The minimum direct gaps of crystals that contain oxygen from calculation

We start with 8 crystals that contain oxygen. Their minimum direct gaps were calculated with PBE0@PBE in GPAW, and the table shows the results. The structures themselves come from an earlier relaxation with PBE, not from the method used for the properties. Unlike the other columns, the mean atomic mass needs no calculation of this kind, since it is fixed by the formula.

| crystal | mean atomic mass (u) | minimum direct gap (eV) |
|---|---|---|
| LiNbO3 (Cmcm) | 30 | 6.10 |
| Li8S3O (Pm-3m) | 14 | 4.74 |
| GaIn3O6 (R3) | 51 | 3.40 |
| Na2AlInSi4O12 (C2) | 25 | 6.92 |
| GeSnO3 (Amm2) | 48 | 4.30 |
| SiSb2O5 (Cmc2_1) | 44 | 4.68 |
| Si3SnO8 (Immm) | 28 | 5.98 |
| BiSbO4 (Cmmm) | 66 | 3.52 |

The mean atomic mass runs against the minimum direct gap here. In most pairs of crystals, the one with the larger minimum direct gap has the lower mean atomic mass. One exception is worth pointing out: LiNbO3 has a larger minimum direct gap than Li8S3O (6.10 eV against 4.74 eV), but its mean atomic mass is higher, 30 u compared with 14 u.